## Computed volume per atom and Young's modulus of selected crystals of space group P2/m

Values of volume per atom and Young's modulus were computed with PET-OMat-S in UPET for 14 crystals of space group P2/m. They are listed below.

| crystal | volume per atom (Å³) | Young's modulus (GPa) |
|---|---|---|
| Lu2Fe3Ru3Si4 | 14.809 | 220.25 |
| LaAlGaAu3 | 20.259 | 95.09 |
| Li4YNbN4 | 10.459 | 228.10 |
| Gd2Fe3Ru3Si4 | 15.301 | 200.53 |
| Al2CoNi | 11.835 | 182.18 |
| Al5Co | 14.683 | 114.73 |
| Zr2TiCrN4 | 10.699 | 300.10 |
| TiTaNb2C4 | 11.094 | 427.40 |
| Co2NiPtSi8 | 13.719 | 120.72 |
| TiVW2 | 15.513 | 145.00 |
| LaAlAu3Ge | 20.638 | 81.12 |
| Mg3Zn3N4 | 12.436 | 110.87 |
| Co3Ni4Pd | 11.430 | 228.10 |
| CoNiMo2Si8 | 14.424 | 181.20 |

A higher Young's modulus usually goes together with a smaller volume per atom in this table. The trend is broken by Gd2Fe3Ru3Si4 and Mg3Zn3N4. With 200.53 GPa, Gd2Fe3Ru3Si4 has a higher Young's modulus than Mg3Zn3N4 with 110.87 GPa, but the volume per atom of Gd2Fe3Ru3Si4 (15.301 Å³) is larger than that of Mg3Zn3N4 (12.436 Å³). Lu2Fe3Ru3Si4 and Co2NiPtSi8 also deviate from the trend: Lu2Fe3Ru3Si4 has the higher Young's modulus (220.25 GPa against 120.72 GPa), but its volume per atom is larger (14.809 Å³ against 13.719 Å³).